The following values of maximum atomic spin moment and maximum gap near the Fermi level were computed for 6 point defects in crystals that contain oxygen. All calculations were performed with r2SCAN in the unnamed code.

```
crystal	crystal structure	defect	max. spin moment of an atom (μB)	max. gap near the Fermi level (eV)
LaAlO3	R-3c	12.5% Ni	0.99	1.9
HfVO4	P2_1	O vacancy (site 4 of 4), cell of 23 atoms	1.43	1.3
SiO2	rutile	Au-doped, cell of 48 atoms	0.46	3.5
Ba2LaTaO6	R-3	Ba vacancy, cell of 39 atoms	0.24	4.1
LiCr3O8	Pnnm	Be-doped, cell of 48 atoms	2.29	0.9
ZnCr2O4	I4_1/amd	F-doped, cell of 28 atoms	2.69	1.6
```

The largest maximum atomic spin moment in the table is found for F-doped ZnCr2O4, at 2.69 μB, and the smallest maximum atomic spin moment for the Ba vacancy in Ba2LaTaO6, at 0.24 μB. If the crystals are compared pairwise, the one with the larger maximum atomic spin moment mostly has the smaller maximum gap near the Fermi level. An exception to this is found in F-doped ZnCr2O4 and the O vacancy in HfVO4. The maximum atomic spin moment of F-doped ZnCr2O4 is larger (2.69 μB against 1.43 μB), yet its maximum gap near the Fermi level is larger, at 1.6 eV compared with 1.3 eV.